Crystals that contain antimony and their calculated bulk modulus, Young's modulus and mean nearest-neighbour distance

This brief covers 13 crystals that contain antimony. Their bulk modulus, Young's modulus and mean nearest-neighbour distance, as listed in the table, were calculated with PET-MAD-S 1.6 in UPET.

```
crystal              bulk modulus (GPa)  Young's modulus (GPa)  mean nearest-neighbour distance (Å)
Mo2SbP (P-6m2)                   168.29                    264                                2.529
Sr4AlSbO8 (C2/m)                 123.20                    190                                2.102
AlGa2SbP2 (P3m1)                  66.93                     99                                2.408
AlGa7Sb2As5P (Pm)                 61.60                     95                                2.455
AlIn3SbP3 (Amm2)                  60.60                     74                                2.498
Ga2In2SbP3 (R3m)                  60.53                     79                                2.476
Al4In6SbAs8P (P1)                 59.47                     77                                2.527
Al3Ga2Sb2As3 (R3m)                59.45                     88                                2.509
Zn2Sn2SbAsP2 (P1)                 58.68                     84                                2.462
Al5Ga3Sb4As4 (Pm)                 58.00                     84                                2.526
In5Sb2As2P (R3m)                  51.04                     61                                2.663
Al3In3Sb4As2 (P3m1)               50.28                     63                                2.618
Ga2In2Sb3As (Pm)                  47.62                     64                                2.606
```

Among the crystals listed, Mo2SbP has the highest Young's modulus (264 GPa) and In5Sb2As2P the lowest (61 GPa). Crystals with a higher Young's modulus tend to have a higher bulk modulus as well. The tendency does not hold for Zn2Sn2SbAsP2 compared with AlIn3SbP3. Although the Young's modulus of Zn2Sn2SbAsP2 is higher, 84 GPa as opposed to 74 GPa, its bulk modulus of 58.68 GPa is lower than the 60.60 GPa of AlIn3SbP3. Averaged over the 8 crystals that contain arsenic, the Young's modulus is 77 GPa. For the remaining crystals the mean is 141 GPa.